# Effective electron mass and minimum direct gap in a set of crystals that contain sulfur

For 7 crystals that contain sulfur, the table gives the effective electron mass and minimum direct gap. These values come from calculations with PBE+D4, carried out in VASP. The geometry of each crystal comes from an earlier relaxation with PBE+D3(BJ).

```
crystal	structure	electron mass (mₑ)	minimum direct gap (eV)
BiSbS2I2	Pmn2_1	0.33	1.6
Ga3InS4	P3m1	0.18	1.3
Ga4TeSe2S	P3m1	0.12	0.3
Ga3InSe3S	P3m1	0.12	0.6
Ga2In2Se3S	P3m1	0.10	0.6
GaIn3Se3S	Cm	0.10	0.5
In4Se3S	P3m1	0.08	0.4
```

On the whole, crystals with a larger effective electron mass also have a larger minimum direct gap, though the pattern is not without exceptions. One exception is Ga4TeSe2S compared with Ga2In2Se3S. Although the effective electron mass of Ga4TeSe2S is larger, at 0.12 mₑ against 0.10 mₑ, its minimum direct gap of 0.3 eV is smaller than the 0.6 eV of Ga2In2Se3S. No crystal in the table exceeds BiSbS2I2 in effective electron mass, which reaches 0.33 mₑ there, and none falls below In4Se3S, at 0.08 mₑ.